Results for crystals that contain vanadium: transverse speed of sound, volume per atom and longitudinal speed of sound

Each row of the table is one of 10 crystals that contain vanadium, with its transverse speed of sound, volume per atom and longitudinal speed of sound as obtained from SevenNet-0 calculations in SevenNet.

```
crystal         structure  transverse speed of sound (km/s)  volume per atom (Å³)  longitudinal speed of sound (km/s)
VAg3           Cu3Au type                             1.827                17.242                                4.05
Ti2V2Mn2FeCo         P4mm                             2.066                12.390                                5.95
TaVBi2O8            I-4m2                             2.135                15.509                                4.89
Ti4V4Mn4FeCo3        I4mm                             2.420                12.412                                6.34
V6GeSn               Pm-3                             2.602                14.421                                5.64
V10Si3Sn3           P-62m                             2.728                15.187                                5.68
TaVRu2O8             Cmm2                             2.965                11.145                                6.44
HfTi2VO8               Cm                             3.148                12.891                                6.72
TiNbV2O8             Immm                             3.564                11.023                                8.05
Ti3VO8                 Cm                             3.691                12.185                                7.95
```

The two ends of the volume per atom column are VAg3, whose value of 17.242 Å³ is the largest, and TiNbV2O8, whose value of 11.023 Å³ is the smallest. In this table, a higher longitudinal speed of sound mostly goes along with a smaller volume per atom.

Ti2V2Mn2FeCo and HfTi2VO8 are one counterexample. The longitudinal speed of sound of HfTi2VO8 (6.72 km/s) is higher than that of Ti2V2Mn2FeCo (5.95 km/s), but the volume per atom of HfTi2VO8 (12.891 Å³) is larger than that of Ti2V2Mn2FeCo (12.390 Å³). Among the crystals, 5 contain titanium. Their mean volume per atom is 12.180 Å³, compared with 14.701 Å³ for the remaining ones. Whether each of these crystals can be made is not something these calculations show, and some exist only on paper.